# Table of electron affinity, minimum direct gap and ionisation energy for films that contain boron

The values below were calculated, not measured. They cover electron affinity, minimum direct gap and ionisation energy for 8 films that contain boron and were obtained with PBEsol in Quantum ESPRESSO. Relaxation of the structures had been done with PBE, ahead of the calculations listed here.

| crystal | crystal structure | film | electron affinity (eV) | minimum direct gap (eV) | ionisation energy (eV) |
|---|---|---|---|---|---|
| AlBN2(11-20) | – | 9 Å, N at the surface | 2.670 | 2.59 | 5.11 |
| ScB2N3(110) | C2/m | 7.6 Å | 2.852 | 2.23 | 5.00 |
| BP(110) | – | 10 Å, P at the surface | 5.166 | 1.45 | 5.59 |
| BSb(110) | zinc blende | 7.5 Å | 4.614 | 0.98 | 4.78 |
| AlBAs2(11-20) | – | 9 Å, As at the surface | 4.564 | 0.84 | 4.95 |
| B2SbP(11-20) | P3m1 | 6.9 Å | 4.363 | 0.83 | 4.85 |
| B2PN(11-20) | R3m | 7.3 Å | 4.922 | 0.78 | 5.07 |
| BN(110) | zinc blende | 3.8 Å | 5.870 | 0.58 | 6.26 |

The minimum direct gap ranged from 0.58 eV for BN(110) to 2.59 eV for AlBN2(11-20). A tendency showed between minimum direct gap and electron affinity: as one rose, the other mostly fell. Against this tendency, BP(110) had a larger minimum direct gap than B2SbP(11-20) (1.45 eV and 0.83 eV) but a larger electron affinity (5.166 eV and 4.363 eV).